Below, the density, band gap and effective electron mass of 9 crystals that contain germanium are shown. These values were obtained from PBE calculations in VASP.

```json
[
  {"crystal": "Hf5GeN8", "structure": "R-3m", "density (g/cm³)": 9.90, "band gap (eV)": 0.60, "electron mass (mₑ)": 0.257},
  {"crystal": "BaMoGeO6", "structure": "P312", "density (g/cm³)": 4.94, "band gap (eV)": 1.66, "electron mass (mₑ)": 0.803},
  {"crystal": "ZrTi2GeO8", "structure": "Imm2", "density (g/cm³)": 4.84, "band gap (eV)": 1.48, "electron mass (mₑ)": 0.911},
  {"crystal": "Ge6Sn3Te3Se2S4", "structure": "Cm", "density (g/cm³)": 5.23, "band gap (eV)": 0.38, "electron mass (mₑ)": 0.209},
  {"crystal": "La3Ge2N3O4", "structure": "I-4m2", "density (g/cm³)": 7.12, "band gap (eV)": 0.34, "electron mass (mₑ)": 0.271},
  {"crystal": "Si3GeSn2N8", "structure": "C2", "density (g/cm³)": 5.10, "band gap (eV)": 1.69, "electron mass (mₑ)": 0.271},
  {"crystal": "Si5Ge7N16", "structure": "P1", "density (g/cm³)": 4.37, "band gap (eV)": 3.04, "electron mass (mₑ)": 0.352},
  {"crystal": "Ge5SnN8", "structure": "I-4", "density (g/cm³)": 5.76, "band gap (eV)": 1.09, "electron mass (mₑ)": 0.164},
  {"crystal": "Ag4GeCS6", "structure": "Cm", "density (g/cm³)": 4.06, "band gap (eV)": 0.64, "electron mass (mₑ)": 0.523}
]
```

- The effective electron mass ranges from 0.164 mₑ for Ge5SnN8 to 0.911 mₑ for ZrTi2GeO8.
- The density and the effective electron mass tend to move in opposite directions. A higher density is mostly found with a smaller effective electron mass.
- One exception is Hf5GeN8 compared with Ge5SnN8: Hf5GeN8 has the higher density of the two (9.90 g/cm³ against 5.76 g/cm³), yet its effective electron mass is larger (0.257 mₑ against 0.164 mₑ).
- BaMoGeO6 and Si5Ge7N16 also go against the tendency. BaMoGeO6 has the higher density (4.94 g/cm³ against 4.37 g/cm³). Yet its effective electron mass is larger than that of Si5Ge7N16: 0.803 mₑ against 0.352 mₑ.
- The crystals that contain oxygen number 3. A mean effective electron mass of 0.662 mₑ is found for them, against 0.296 mₑ for the rest.